# Crystals that contain phosphorus: band gaps

I calculated the band gaps of 9 crystals that contain phosphorus with AM05, running ABINIT 10.8.3, and set out the values in the table below. The atomic positions and cell shapes are those obtained by an earlier relaxation with r2SCAN. The column of mean atomic masses stands apart from the others: its values follow from the composition alone.

<table>
<tr><th>crystal</th><th>structure</th><th>band gap (eV)</th><th>mean atomic mass (u)</th></tr>
<tr><td>Al3AsP2</td><td>I-4m2</td><td>1.42</td><td>36</td></tr>
<tr><td>In5As4P</td><td>I-4m2</td><td>0.00</td><td>90</td></tr>
<tr><td>AlPO4</td><td>P6_422</td><td>5.77</td><td>20</td></tr>
<tr><td>NaLi2P</td><td>Heusler</td><td>1.36</td><td>17</td></tr>
<tr><td>Y3Sc3FeSbP</td><td>Pm</td><td>0.00</td><td>68</td></tr>
<tr><td>Ga5P4N</td><td>Imm2</td><td>0.30</td><td>49</td></tr>
<tr><td>B2PN</td><td>P-4m2</td><td>0.38</td><td>17</td></tr>
<tr><td>Al3Ga2P4N</td><td>Imm2</td><td>0.73</td><td>36</td></tr>
<tr><td>Ca2SnPBr3</td><td>P4/mmm</td><td>0.00</td><td>67</td></tr>
</table>

There is a tendency, though not a strict one, for the band gap to decrease as the mean atomic mass increases. Consider Al3AsP2 and B2PN. The mean atomic mass is 36 u for Al3AsP2 and 17 u for B2PN, so Al3AsP2 has the higher mean atomic mass. Its band gap, however, is larger: 1.42 eV, as against 0.38 eV. The 3 crystals that contain aluminium have a mean band gap of 2.64 eV, the others one of 0.34 eV. Calculations of this kind do not show whether all of these crystals can be made, and some of them exist only on paper.